## Computed electron affinity, band gap and ionisation energy for films that contain nitrogen

All entries in the table come from LDA calculations in VASP 6.6.1 and give the electron affinity, band gap and ionisation energy of 8 films that contain nitrogen. All calculations used structures relaxed beforehand with PBEsol.

| crystal | crystal structure | film | electron affinity (eV) | band gap (eV) | ionisation energy (eV) |
|---|---|---|---|---|---|
| ScN(001) | rock salt | 4.5 Å | 3.314 | 0.322 | 3.64 |
| GaInAsN(11-20) | P3m1 | 7.5 Å | 4.766 | 0.535 | 5.30 |
| Y2Sc2InN5(010) | Immm | 9.3 Å | 3.351 | 0.648 | 4.00 |
| GaInN2(11-20) | – | 8 Å, In at the surface | 5.008 | 0.716 | 5.72 |
| Ge2SiN4(010) | P2_1/m | 6.0 Å | 5.042 | 1.446 | 6.49 |
| GaN(10-10) | wurtzite | 5.5 Å | 4.183 | 1.895 | 6.08 |
| Ga5In3Bi2N10(11-20) | – | 8 Å, Bi at the surface | 3.523 | 1.428 | 4.95 |
| CdCN2(110) | I-42d | 13.8 Å | 4.196 | 2.077 | 6.27 |

The ionisation energy is highest for Ge2SiN4(010), at 6.49 eV, and lowest for ScN(001), at 3.64 eV. Across the table, a higher ionisation energy and a larger electron affinity generally occur together. GaN(10-10) runs against this trend: its ionisation energy is higher than that of GaInAsN(11-20) (6.08 eV against 5.30 eV), yet its electron affinity is smaller (4.183 eV against 4.766 eV).